This section looks at 9 crystals of two elements. For each of them, the minimum optical phonon frequency, mean nearest-neighbour distance and transverse speed of sound were calculated with EAM, using LAMMPS 22 Jul 2025.

| crystal | min. optical phonon at Γ (cm⁻¹) | mean nearest-neighbour distance (Å) | transverse speed of sound (km/s) |
|---|---|---|---|
| Co9Cu (Amm2) | 130.5 | 2.4983 | 2.7 |
| TaMo (Cmmm) | 120.9 | 2.7795 | 2.6 |
| CoCu (C2) | 120.9 | 2.5110 | 2.6 |
| FePd (R-3m) | 106.4 | 2.6484 | 2.3 |
| W5Mo3 (P2) | 96.5 | 2.7361 | 3.0 |
| Fe4Co3 (R-3m) | 42.9 | 2.5226 | 2.1 |
| AuPd4 (R-3m) | 42.0 | 2.7540 | 1.8 |
| Cu3Pb (R-3m) | 34.3 | 2.6040 | 1.6 |
| Ta7Cu6 (R-3m) | 21.2 | 2.5955 | 1.5 |

There is a general tendency for the transverse speed of sound and the minimum optical phonon frequency to rise together, so a higher transverse speed of sound usually comes with a higher minimum optical phonon frequency. W5Mo3 departs from this tendency: its transverse speed of sound is higher than that of TaMo (3.0 km/s against 2.6 km/s), yet its minimum optical phonon frequency is lower (96.5 cm⁻¹ against 120.9 cm⁻¹). Looking at the transverse speed of sound, the two ends of the range are W5Mo3 with 3.0 km/s and Ta7Cu6 with 1.5 km/s.